This table holds calculated band gaps for 16 crystals of space group R3m. The calculations used r2SCAN and were run in VASP 6.6.1. The mean atomic mass needs no calculation. It is fixed by the formula.

| crystal | band gap (eV) | mean atomic mass (u) |
|---|---|---|
| Al | 0.0 | 27.0 |
| Be2TeO | 0.0 | 40.4 |
| CdGeAs2 | 0.0 | 83.7 |
| AlBAs2 | 0.9 | 46.9 |
| Ga2AsP | 1.4 | 61.3 |
| TlIO3 | 3.1 | 75.9 |
| AlBSb2 | 0.0 | 70.3 |
| BeSiSb2 | 0.0 | 70.2 |
| CdTe | 1.7 | 120.0 |
| Si3Sn | 0.4 | 50.7 |
| B2BiP | 0.1 | 65.4 |
| InBAs2 | 0.0 | 68.9 |
| BH12C3N | 6.9 | 4.3 |
| B2SbP | 0.6 | 43.6 |
| WS2 | 1.4 | 82.7 |
| CsMgBiO3 | 3.4 | 69.0 |

The mean atomic mass does not follow the band gap in any clear way in these data.